Results for crystals with the zinc-blende structure: minimum direct gaps

We calculated minimum direct gaps for 14 crystals with the zinc-blende structure. The method was HSE06 and the program was VASP. The results are collected in the table below. These results rest on structures relaxed with PBE, which is another method than the one used here. One column needs no calculation at all. The mean atomic mass comes straight from the chemical formula.

```
crystal,mean atomic mass (u),minimum direct gap (eV)
BN,12.4,10.6
MgO,20.2,5.1
AlN,20.5,5.3
BP,20.9,4.3
CuCl,49.5,2.4
ZrC,51.6,0.9
CdO,64.2,1.0
CuBr,71.7,2.1
CdS,72.2,2.1
CuI,95.2,2.6
HfC,95.3,1.0
CdSe,95.7,1.4
InSb,118.3,0.2
PbTe,167.4,1.7
```

BN has the largest minimum direct gap in the table, 10.6 eV. At the other end, InSb has the smallest minimum direct gap, 0.2 eV. Most crystals with a larger minimum direct gap have a lower mean atomic mass. This is a tendency, not a strict rule. CuI and ZrC go against this tendency. CuI has the larger minimum direct gap of the two (2.6 eV and 0.9 eV), but its mean atomic mass of 95.2 u is higher than that of ZrC, which is 51.6 u. A further exception comes from PbTe and CdO. Here PbTe has a larger minimum direct gap of 1.7 eV, while CdO has 1.0 eV. Even so, the mean atomic mass of PbTe is higher: 167.4 u against 64.2 u. Consider the series CdO 1.0 eV, CdS 2.1 eV, CdSe 1.4 eV. Only one element changes, moving down a group, but the minimum direct gap neither rises nor falls all the way.